Calculated mean nearest-neighbour distance and minimum direct gap across films with (100) faces

For 16 films with (100) faces, the table reports mean nearest-neighbour distance and minimum direct gap. All entries come from PBEsol calculations run in GPAW 26.7.0.

<table>
<tr><th>crystal</th><th>crystal structure</th><th>film</th><th>mean nearest-neighbour distance (Å)</th><th>minimum direct gap (eV)</th></tr>
<tr><td>SiO2(100)</td><td>P4_12_12</td><td>5.0 Å</td><td>1.641</td><td>5.79</td></tr>
<tr><td>Al2O3(100)</td><td>C2/m</td><td>5.7 Å</td><td>1.796</td><td>4.33</td></tr>
<tr><td>TiO2(100)</td><td>rutile</td><td>4.6 Å</td><td>1.818</td><td>3.30</td></tr>
<tr><td>AlInO3(100)</td><td>C2/m</td><td>18.9 Å</td><td>1.852</td><td>2.58</td></tr>
<tr><td>Si3GeC2(100)</td><td>C2</td><td>9.9 Å</td><td>1.953</td><td>0.52</td></tr>
<tr><td>HfO2(100)</td><td>P4_2/nmc</td><td>8.9 Å</td><td>2.058</td><td>3.32</td></tr>
<tr><td>BaCu2S2(100)</td><td>I4/mmm</td><td>7.7 Å</td><td>2.418</td><td>0.44</td></tr>
<tr><td>MgCd2S3(100)</td><td>Pmn2_1</td><td>6.1 Å</td><td>2.431</td><td>2.17</td></tr>
<tr><td>CdHgS2(100)</td><td>Pmn2_1</td><td>4.2 Å</td><td>2.442</td><td>1.88</td></tr>
<tr><td>Cd5SeS4(100)</td><td>Imm2</td><td>4.2 Å</td><td>2.454</td><td>2.02</td></tr>
<tr><td>Zn5Te4Se(100)</td><td>Imm2</td><td>4.2 Å</td><td>2.484</td><td>2.42</td></tr>
<tr><td>BaSrF4(100)</td><td>P4/nmm</td><td>8.4 Å</td><td>2.485</td><td>5.60</td></tr>
<tr><td>AlIn2As3(100)</td><td>I-4m2</td><td>4.2 Å</td><td>2.505</td><td>1.56</td></tr>
<tr><td>Rb2CdCl4(100)</td><td>I4/mmm</td><td>5.2 Å</td><td>2.737</td><td>3.98</td></tr>
<tr><td>K3AuGe4(100)</td><td>Pmmn</td><td>6.6 Å</td><td>2.757</td><td>0.88</td></tr>
<tr><td>Cs5Br4Cl(100)</td><td>I4/m</td><td>22.6 Å</td><td>3.485</td><td>4.08</td></tr>
</table>

No clear relation between mean nearest-neighbour distance and minimum direct gap appears in this table. Close in mean nearest-neighbour distance, at 2.454 Å and 2.485 Å, the crystals Cd5SeS4(100) and BaSrF4(100) still differ markedly in minimum direct gap, with 2.02 eV and 5.60 eV.